This table covers mean nearest-neighbour distance, energy above the bulk and layer spacing for 11 sheets that contain lanthanum. The numbers come from calculations. They were run in VASP with PBE+D3(BJ).

| crystal | form | mean nearest-neighbour distance (Å) | energy above the bulk (J/m²) | layer spacing (Å) |
|---|---|---|---|---|
| LaYC2I2 | 2 layers | 2.30 | 0.26 | 10.5556 |
| LaNbN2Cl2 | 2 layers | 2.32 | 0.29 | 9.2229 |
| LaIO | 2 layers | 2.75 | 0.33 | 9.0841 |
| LaScTe3 | 3 layers | 2.88 | 0.41 | 10.5827 |
| LaZrBr2 | 3 layers | 2.91 | 0.34 | 9.7973 |
| LaBr2 | 4 layers | 3.03 | 0.26 | 6.8815 |
| LaLuTe6 | 2 layers | 3.11 | 0.41 | 12.7400 |
| LaYTe6 | 2 layers | 3.13 | 0.40 | 12.8438 |
| LaCeTeI2 | 2 layers | 3.17 | 0.25 | 10.9546 |
| LaTe3 | 2 layers | 3.17 | 0.57 | 13.0205 |
| La2TeI2 | 2 layers | 3.19 | 0.26 | 10.8768 |

There is a trend here. Where the layer spacing is larger, the mean nearest-neighbour distance is mostly larger as well. LaYC2I2 and LaBr2 break this trend. LaYC2I2 has the larger layer spacing of the two, 10.5556 Å against 6.8815 Å. Yet its mean nearest-neighbour distance is smaller: 2.30 Å against 3.03 Å.